Calculations with PET-OMat-S in UPET were carried out for 8 crystals of space group Imm2, and the resulting volume per atom, density and formation energy are collected in the table. The column with the mean atomic mass is derived from the formula, not from the calculated results.

<table>
<tr><th>crystal</th><th>mean atomic mass (u)</th><th>volume per atom (Å³)</th><th>density (g/cm³)</th><th>formation energy (eV/atom)</th></tr>
<tr><td>GdZnCu</td><td>95</td><td>19.4</td><td>8.2</td><td>-0.327</td></tr>
<tr><td>ZrNb2Cr2N5</td><td>45</td><td>10.5</td><td>7.2</td><td>-0.902</td></tr>
<tr><td>VZn2Ge2</td><td>65</td><td>17.3</td><td>6.3</td><td>0.119</td></tr>
<tr><td>Ti3MoCN</td><td>44</td><td>12.9</td><td>5.7</td><td>-0.827</td></tr>
<tr><td>ZnCd4Te5</td><td>115</td><td>34.9</td><td>5.5</td><td>-0.460</td></tr>
<tr><td>Cd3Te2Se</td><td>112</td><td>34.1</td><td>5.5</td><td>-0.509</td></tr>
<tr><td>Mn2HgS3</td><td>68</td><td>23.7</td><td>4.8</td><td>-0.410</td></tr>
<tr><td>Ti3Al8Mo</td><td>38</td><td>15.7</td><td>4.0</td><td>-0.370</td></tr>
</table>

Mean atomic mass and volume per atom follow each other loosely: the crystals with a higher mean atomic mass are mostly those with a larger volume per atom. A counterexample is given by ZrNb2Cr2N5 and Ti3Al8Mo. Although ZrNb2Cr2N5 has the higher mean atomic mass (45 u against 38 u), a smaller volume per atom is obtained for it (10.5 Å³ against 15.7 Å³). The smallest volume per atom is obtained for ZrNb2Cr2N5 (10.5 Å³) and the largest volume per atom for ZnCd4Te5 (34.9 Å³).